## Calculated maximum atomic spin moments of crystals that contain oxygen

Listed below are the maximum atomic spin moments of 9 crystals that contain oxygen, as obtained from calculations at the LDA level with VASP 6.6.1. All structures were first relaxed using r2SCAN, and the present calculations were performed on these relaxed structures. It should be added that the mean atomic mass follows from the formula alone and is not an outcome of the calculations.

```json
[
  {"crystal": "Sr2GaOsO6", "structure": "Fm-3m", "max. spin moment of an atom (μB)": 1.0, "mean atomic mass (u)": 53},
  {"crystal": "TaFeO4", "structure": "P2_1/c", "max. spin moment of an atom (μB)": 3.7, "mean atomic mass (u)": 50},
  {"crystal": "SrRuO3", "structure": "cubic perovskite", "max. spin moment of an atom (μB)": 0.6, "mean atomic mass (u)": 47},
  {"crystal": "SrRuO3", "structure": "Imma", "max. spin moment of an atom (μB)": 1.0, "mean atomic mass (u)": 47},
  {"crystal": "SrTiRu2O6", "structure": "P4/mmm", "max. spin moment of an atom (μB)": 0.6, "mean atomic mass (u)": 43},
  {"crystal": "Sr2CrO4", "structure": "I4/mmm", "max. spin moment of an atom (μB)": 1.6, "mean atomic mass (u)": 42},
  {"crystal": "HfTiV2O8", "structure": "Pm", "max. spin moment of an atom (μB)": 1.0, "mean atomic mass (u)": 38},
  {"crystal": "V2AlO4", "structure": "spinel", "max. spin moment of an atom (μB)": 0.2, "mean atomic mass (u)": 28},
  {"crystal": "CaCo2Si4O12", "structure": "C2", "max. spin moment of an atom (μB)": 2.9, "mean atomic mass (u)": 24}
]
```

The largest maximum atomic spin moment in the table belongs to TaFeO4, with 3.7 μB. At the other end of the range lies V2AlO4, with 0.2 μB. For the crystals listed, mean atomic mass and maximum atomic spin moment appear to be unrelated, at least in any clear way. Of the crystals in the table, 3 contain ruthenium. Their maximum atomic spin moment averages 0.7 μB, against 1.7 μB for the others.